**Calculated effective hole mass, band gap and effective electron mass of crystals that contain titanium**

I calculated the effective hole mass, band gap and effective electron mass for 13 crystals that contain titanium with r2SCAN, using GPAW, and list the results below. The mean atomic mass column comes from the formula alone, not from the calculations.

| crystal | structure | mean atomic mass (u) | hole mass (mₑ) | band gap (eV) | electron mass (mₑ) |
|---|---|---|---|---|---|
| Ti3Si5C8 | P-4 | 23.76 | 1.6 | 1.323 | 0.68 |
| TiO2 | C2/m | 26.62 | 3.8 | 3.199 | 2.10 |
| TiSi2SnO8 | P3m1 | 29.23 | 1.7 | 4.270 | 1.14 |
| Ti2SiSnO8 | Imm2 | 30.88 | 1.7 | 2.095 | 1.67 |
| HfTi7O16 | P1 | 32.06 | 1.6 | 2.804 | 1.55 |
| TiGeN2O | Cc | 32.90 | 2.1 | 2.954 | 2.15 |
| HfTiSi2O8 | Immm | 34.21 | 1.8 | 1.863 | 0.91 |
| TiSiSn2O8 | P3m1 | 36.78 | 3.1 | 3.778 | 0.77 |
| TiZnCl6 | R-3 | 40.74 | 1.2 | 2.058 | 1.65 |
| ZrHfTiGeO8 | Pm | 43.18 | 3.1 | 3.875 | 1.69 |
| HfTiSn2O6 | Fm-3m | 55.98 | 0.4 | 2.158 | 0.26 |
| TiSnPb2O6 | Fm-3m | 67.70 | 0.6 | 3.093 | 0.30 |
| TiRhAs | half-Heusler | 75.23 | 0.5 | 1.039 | 0.62 |

I see a general tendency for effective electron mass and effective hole mass to increase together. Ti2SiSnO8 goes against this. Its effective electron mass is larger than that of TiSiSn2O8 (1.67 mₑ against 0.77 mₑ), yet its effective hole mass is smaller (1.7 mₑ against 3.1 mₑ). At the top end of effective hole mass is TiO2 with 3.8 mₑ. At the bottom end is HfTiSn2O6 with 0.4 mₑ. Ti2SiSnO8 and ZrHfTiGeO8 have nearly the same effective electron mass (1.67 mₑ and 1.69 mₑ) but clearly different effective hole mass (1.7 mₑ and 3.1 mₑ).